**Computed elastic constant C11, Poisson's ratio and elastic constant C33: crystals of three elements**

This page collects calculated elastic constant C11, Poisson's ratio and elastic constant C33 for 15 crystals of three elements. The calculations were carried out in the unnamed code at the PBEsol level.

| crystal | structure | C11 (GPa) | Poisson's ratio | C33 (GPa) |
|---|---|---|---|---|
| TaMoN2 | P6_3/mmc | 656.06 | 0.211 | 832.21 |
| CaMg2Sb2 | P-3m1 | 82.85 | 0.233 | 69.38 |
| KClO3 | R3m | 38.58 | 0.234 | 13.66 |
| AlGa4P5 | I-4m2 | 163.48 | 0.249 | 132.74 |
| MnAl2Si | P6_3/mmc | 299.93 | 0.251 | 254.36 |
| Ta2VN3 | P-62m | 547.15 | 0.260 | 695.72 |
| AlIn3N4 | R-3m | 348.53 | 0.261 | 400.64 |
| Sr2MgS3 | P-3m1 | 97.15 | 0.262 | 103.32 |
| Mo2SbAs | P-6m2 | 244.65 | 0.272 | 350.52 |
| TiWN | P3m1 | 486.59 | 0.278 | 467.79 |
| AlGa4Co5 | P4/mmm | 260.10 | 0.314 | 262.65 |
| In3Bi2P | P3m1 | 63.94 | 0.331 | 74.09 |
| CuAg2Rh | P4/mmm | 245.51 | 0.356 | 186.19 |
| ZrRuN2 | P4/mmm | 419.20 | 0.368 | 596.58 |
| HfCrN2 | P-6m2 | 430.14 | 0.380 | 580.49 |

For HfCrN2, a Poisson's ratio of 0.380 is calculated, which is the highest in the table. The lowest Poisson's ratio is that of TaMoN2, 0.211. In this table, elastic constant C33 and Poisson's ratio do not appear to be related in any clear way.